Table of volume per atom and density: crystals of space group I4/mcm

Below are 19 crystals of space group I4/mcm. Their volume per atom and density come from PBE calculations run in VASP. The mean atomic mass needs no calculation of the crystal. It is fixed by the chemical formula.

```
crystal	volume per atom (Å³)	density (g/cm³)	mean atomic mass (u)
Li2B	10.9	1.25	8.2
Na2Sc	33.8	1.49	30.3
TiC3	13.6	2.57	21.0
Sr2Be	35.9	2.84	61.4
Na4TiO3	12.7	3.07	23.5
Si2C	11.5	3.29	22.7
BP2	11.6	3.47	24.3
Ba	64.8	3.52	137.3
Rb4BaSe3	37.1	4.00	89.5
GaP2	16.7	4.38	43.9
Ti2B	12.7	4.65	35.5
CdSi2	19.7	4.75	56.2
TeS2	21.9	4.84	63.9
ZrB2	12.3	5.06	37.6
Zn2SnN2	15.5	5.95	55.5
LiAuS2	18.4	6.05	67.0
InCdTe2	30.7	6.53	120.6
Mo5Si3	14.4	8.11	70.5
MnSn2	19.8	8.18	97.5
```

The mean atomic mass and the density tend to go together. A higher mean atomic mass usually comes with a higher density. This does not hold for Ba against Zn2SnN2. With 137.3 u its mean atomic mass is higher than the 55.5 u of Zn2SnN2, but its density is lower: 3.52 g/cm³ compared with 5.95 g/cm³.

Compared with Zn2SnN2, the crystal Ba is less dense despite its heavier atoms. The explanation lies in the volume per atom, 64.8 Å³ for Ba and 15.5 Å³ for Zn2SnN2. Density divides the mean atomic mass by this volume, so the roomier packing gives the lower value. The density is highest for MnSn2 (8.18 g/cm³) and lowest for Li2B (1.25 g/cm³).